Calculations with PBE in VASP give the electron affinity, ionisation energy and mean nearest-neighbour distance of 11 films that contain nitrogen, collected in the table.

| crystal | crystal structure | film | electron affinity (eV) | ionisation energy (eV) | mean nearest-neighbour distance (Å) |
|---|---|---|---|---|---|
| ScAlN2(11-20) | P3m1 | 8.3 Å | 2.170 | 4.266 | 1.913 |
| ScGaN2(11-20) | P3m1 | 5.1 Å | 2.934 | 4.412 | 1.948 |
| AlN(10-10) | wurtzite | 8.1 Å | 3.108 | 5.612 | 1.830 |
| Sc3Al2InN6(11-20) | – | 9 Å, In at the surface | 3.248 | 3.727 | 2.094 |
| LuScN2(001) | – | 10 Å, Sc at the surface | 3.637 | 3.940 | 2.214 |
| Al5Ga3In2N10(11-20) | – | 8 Å, In at the surface | 3.920 | 5.167 | 1.895 |
| Ga3AlN4(010) | Cm | 8.0 Å | 3.929 | 5.738 | 1.889 |
| Al2GaInN4(010) | Cm | 6.5 Å | 4.044 | 5.596 | 1.885 |
| AlGaIn2N4(010) | Cm | 6.7 Å | 4.455 | 5.462 | 1.937 |
| Al5P4N(100) | Imm2 | 5.6 Å | 4.863 | 5.354 | 2.162 |
| Si2GeN4(010) | P2_1/m | 7.5 Å | 4.946 | 5.839 | 1.715 |

With 5.839 eV, Si2GeN4(010) shows the highest ionisation energy. Sc3Al2InN6(11-20) shows the lowest, with 3.727 eV. In most cases, the mean nearest-neighbour distance is smaller where the ionisation energy is higher. The trend does not hold for Al5P4N(100) and ScAlN2(11-20). Although the ionisation energy of Al5P4N(100) is higher (5.354 eV versus 4.266 eV), its mean nearest-neighbour distance, 2.162 Å, is larger than that of ScAlN2(11-20), 1.913 Å. The 4 crystals that contain scandium have a mean ionisation energy of 4.086 eV, the others one of 5.538 eV.